The values in the table below are the elastic constant C44 and longitudinal speed of sound of 12 crystals that contain magnesium, calculated with SevenNet-0 using SevenNet.

| crystal | structure | C44 (GPa) | longitudinal speed of sound (km/s) |
|---|---|---|---|
| MgPd2Pt5 | I4/mmm | 65.0 | 3.886 |
| MgPbSe2 | R-3m | 32.3 | 3.888 |
| Mg3SO2 | P-3m1 | 54.5 | 7.317 |
| MgNiO2 | P3m1 | 69.0 | 7.073 |
| MgHgTeSe | P3m1 | 10.6 | 3.048 |
| NaMg4Sc | F-43m | 14.1 | 5.476 |
| Mg3In | Cu3Au type | 5.7 | 3.727 |
| MgZnTe2 | P4/mmm | 22.1 | 3.989 |
| Mg2Sb | antifluorite | 11.3 | 3.793 |
| MgO | zinc blende | 73.4 | 7.943 |
| MgSe | zinc blende | 28.2 | 4.838 |
| MgZnCd2O4 | P4/mmm | 57.5 | 5.784 |

The highest elastic constant C44 belongs to MgO and the lowest elastic constant C44 belongs to Mg3In, with values of 73.4 GPa and 5.7 GPa. The longitudinal speed of sound follows the elastic constant C44 fairly well, in the sense that crystals whose elastic constant C44 is higher mostly have a higher longitudinal speed of sound too. MgPd2Pt5 and NaMg4Sc go against the trend. With an elastic constant C44 of 65.0 GPa, MgPd2Pt5 lies above NaMg4Sc at 14.1 GPa, while its longitudinal speed of sound is lower, at 3.886 km/s against 5.476 km/s. The mean elastic constant C44 is 63.6 GPa for the 4 crystals that contain oxygen and 23.7 GPa for all the others.